Table of minimum direct gap and volume per atom for crystals of space group P4/mmm

I calculated the minimum direct gap and volume per atom of 17 crystals of space group P4/mmm with vdW-DF-cx, using SIESTA 5.4.2, and the values are collected in the table below. The mean atomic mass is not something I calculated. It follows directly from the formula.

```
crystal,minimum direct gap (eV),mean atomic mass (u),volume per atom (Å³)
Ba2HfPbO6,1.282,76,15.235
BaSrHf2O6,3.857,68,14.195
Mg3ZnO4,3.421,25,9.706
ScAlBi2O6,1.147,59,11.890
SrHf2PbO6,3.176,75,13.989
Ba2HfTiO6,2.414,60,13.578
SrCaSn2O6,0.949,46,13.626
TiPbSO2,0.257,64,15.241
SrZr2PbO6,3.048,57,14.287
Ca2ScTaO6,1.812,40,12.806
Ba2ZrPbO6,1.428,67,15.389
K2PtCl4,1.740,59,27.370
Ca2TaInO6,2.647,47,13.424
Sr2TiSnO6,3.072,44,12.803
Sc2AlGaN4,0.767,30,10.355
Ca2LuTaO6,0.451,53,13.732
Ba2TiPbO6,0.880,63,14.334
```

BaSrHf2O6 comes out on top in minimum direct gap at 3.857 eV, while TiPbSO2 sits at the bottom with 0.257 eV. There is no pattern I can make out linking minimum direct gap to volume per atom for these crystals. The 5 crystals that contain strontium have a mean minimum direct gap of 2.820 eV. For the others it is 1.520 eV.